For 6 crystals that contain chromium, the birefringence and volume per atom were calculated with PBE using VASP and are given below. Unlike the other columns, the mean atomic mass requires no calculation beyond the formula. PBE usually gives volumes slightly larger than measured, and so densities slightly too low. These calculations do not show whether all of these crystals can be made, and some exist only on paper.

\begin{tabular}{lrrrr}
\hline
crystal & structure & mean atomic mass (u) & birefringence, extraordinary less ordinary index & volume per atom (Å³) \\
\hline
K3LiCr2O8 & P-3m1 & 25.44 & 0.009 & 15.56 \\
CaCrO4 & I4\_1/amd & 26.01 & 0.116 & 14.16 \\
K3NaCr2O8 & P-3m1 & 26.59 & 0.011 & 16.70 \\
K3Cr2AgO8 & P-3m1 & 32.65 & -0.075 & 16.74 \\
K3CrAgSeO8 & P3m1 & 34.58 & -0.050 & 17.04 \\
CsLiCrO4 & F-43m & 36.55 & 0.000 & 19.91 \\
\hline
\end{tabular}

CaCrO4 shows the highest birefringence in the table, 0.116, while K3Cr2AgO8 shows the lowest, -0.075. As a tendency, the birefringence is lower for the crystals with a larger volume per atom. The tendency fails for CsLiCrO4 and K3Cr2AgO8. Although CsLiCrO4 has the larger volume per atom, 19.91 Å³ against 16.74 Å³, its birefringence of 0.000 is higher than the -0.075 of K3Cr2AgO8. Although the volume per atom of K3NaCr2O8 (16.70 Å³) is close to that of K3Cr2AgO8 (16.74 Å³), their birefringence differs clearly: 0.011 against -0.075.